Table contents: electronic permittivity, minimum optical phonon frequency, mean nearest-neighbour distance and static permittivity of 7 crystals that contain lithium, from PBEsol calculations performed with Quantum ESPRESSO 7.5.

| crystal | structure | electronic relative permittivity | min. optical phonon at Γ (cm⁻¹) | mean nearest-neighbour distance (Å) | static relative permittivity |
|---|---|---|---|---|---|
| LiAlC | half-Heusler | 7.3 | 537 | 2.1171 | 12.5 |
| CsLiTe | P4/nmm | 4.9 | 48 | 3.1566 | 8.8 |
| LiNbO3 | P4mm | 4.7 | 168 | 1.9245 | 39.1 |
| Li2PtH6 | Fm-3m | 4.4 | 196 | 1.7939 | 10.9 |
| Li3AlH6 | R-3 | 4.0 | 186 | 1.7862 | 9.4 |
| LiNO3 | R-3c | 2.7 | 133 | 1.4316 | 7.3 |
| Li2CO3 | C2/c | 2.4 | 93 | 1.4895 | 5.5 |

A higher electronic permittivity is mostly accompanied by a larger mean nearest-neighbour distance. LiAlC deviates from this trend: its electronic permittivity (7.3) exceeds that of CsLiTe (4.9), yet its mean nearest-neighbour distance (2.1171 Å) is smaller than that of CsLiTe (3.1566 Å).